Results for crystals of space group Fm-3m: band gaps

The table lists the band gaps of 12 crystals of space group Fm-3m, calculated with rSCAN in GPAW. Before these calculations, all structures had been relaxed with r2SCAN. The mean atomic mass column is derived from each formula rather than computed.

| crystal | band gap (eV) | mean atomic mass (u) |
|---|---|---|
| SiF3 | 4.6 | 21.27 |
| GeF3 | 4.2 | 32.41 |
| SnF3 | 3.4 | 43.93 |
| Sr2ZrSnO6 | 5.0 | 48.12 |
| Rb2SnCl6 | 3.0 | 55.82 |
| Cs2LiLuCl6 | 5.8 | 66.04 |
| PbF3 | 2.4 | 66.05 |
| Cs2TeBr6 | 2.2 | 96.98 |
| Cs2PtBr6 | 1.5 | 104.48 |
| LaI3 | 1.5 | 129.90 |
| In3W | 0.0 | 132.07 |
| InW3 | 0.0 | 166.58 |

Where the mean atomic mass is higher, the band gap is usually smaller. Compare Cs2LiLuCl6 with GeF3: the mean atomic mass is 66.04 u against 32.41 u, while the band gap is 5.8 eV against 4.2 eV, so Cs2LiLuCl6 has the larger band gap despite the higher mean atomic mass. Down the group, the band gap falls without a break: SiF3 4.6 eV, GeF3 4.2 eV, SnF3 3.4 eV, PbF3 2.4 eV.